Band gaps for a set of crystals of three elements

For 8 crystals of three elements, the table gives the band gaps as calculated with mBJ. The calculations were run in VASP. The structures used here come from an earlier relaxation with PBEsol, not with the method used for these values. The mean atomic mass needs no calculation of this kind, since it follows from the formula of each crystal.

| crystal | band gap (eV) | mean atomic mass (u) |
|---|---|---|
| CdCO3 (R-3c) | 5.5 | 34.5 |
| Mg4CdO5 (Immm) | 4.1 | 29.0 |
| NaInS2 (R-3m) | 3.2 | 50.5 |
| ScAgO2 (P6_3/mmc) | 3.0 | 46.2 |
| CdSnO3 (Cm) | 1.9 | 55.8 |
| Na2LiSb (P6_3mc) | 1.9 | 43.7 |
| AlBSb2 (P-4m2) | 0.4 | 70.3 |
| Ta3VSe10 (P-4) | 0.3 | 98.8 |

- The band gap ranges from 0.3 eV for Ta3VSe10 to 5.5 eV for CdCO3.
- There is a general tendency for the mean atomic mass to fall as the band gap rises, though not in every case.
- NaInS2 and Na2LiSb go against this. The band gap of NaInS2 is larger (3.2 eV against 1.9 eV), but its mean atomic mass is higher than that of Na2LiSb (50.5 u against 43.7 u).
- For the 4 crystals that contain oxygen, the average band gap is 3.6 eV. For all the others it is 1.4 eV.